Point defects in crystals that contain oxygen and their maximum gap near the Fermi level and maximum atomic spin moment

We calculated the maximum gap near the Fermi level and maximum atomic spin moment of 11 point defects in crystals that contain oxygen with PBEsol, using Quantum ESPRESSO 7.5, and the results are listed below.

\begin{tabular}{lrrrr}
\hline
crystal & crystal structure & defect & max. gap near the Fermi level (eV) & max. spin moment of an atom (μB) \\
\hline
Zn4SiGeO8 & P3m1 & N-doped, cell of 28 atoms & 1.5 & 0.33 \\
SrHfO3 & Pnma & 4.17\% P & 2.2 & 0.37 \\
CsRbSn2Pb2O7 & P3 & Sn vacancy (site 1 of 2), cell of 25 atoms & 1.5 & 0.95 \\
Ga2O3 & R-3c & Zn-doped, cell of 40 atoms & 2.5 & 0.12 \\
ScAlIn2O6 & P-6m2 & Sc vacancy, cell of 39 atoms & 1.7 & 0.50 \\
HfO2 & P2\_1/c & La-doped, cell of 24 atoms & 4.1 & 0.14 \\
LaMg2TaO6 & R-3 & Ba-doped, cell of 40 atoms & 4.1 & 0.08 \\
Hf3TiO8 & I-42m & La-doped, cell of 24 atoms & 3.3 & 0.12 \\
La2CrFeO6 & R-3 & O vacancy, cell of 29 atoms & 0.5 & 3.47 \\
SiGe2SnO8 & C2 & Bi-doped, cell of 24 atoms & 1.6 & 0.23 \\
Li2TiO3 & C2/c & Li-on-Ti antisite, cell of 36 atoms & 2.5 & 0.40 \\
\hline
\end{tabular}

The mean maximum gap near the Fermi level is 3.2 eV for the 3 crystals that contain hafnium and 2.0 eV for all others. Crystals with a larger maximum gap near the Fermi level tend to have a smaller maximum atomic spin moment, though not in every case. An example that breaks the pattern: the Li-on-Ti antisite in Li2TiO3 (maximum gap near the Fermi level 2.5 eV, maximum atomic spin moment 0.40 μB) and Bi-doped SiGe2SnO8 (maximum gap near the Fermi level 1.6 eV, maximum atomic spin moment 0.23 μB). Although the maximum gap near the Fermi level of the Li-on-Ti antisite in Li2TiO3 is larger, its maximum atomic spin moment is larger.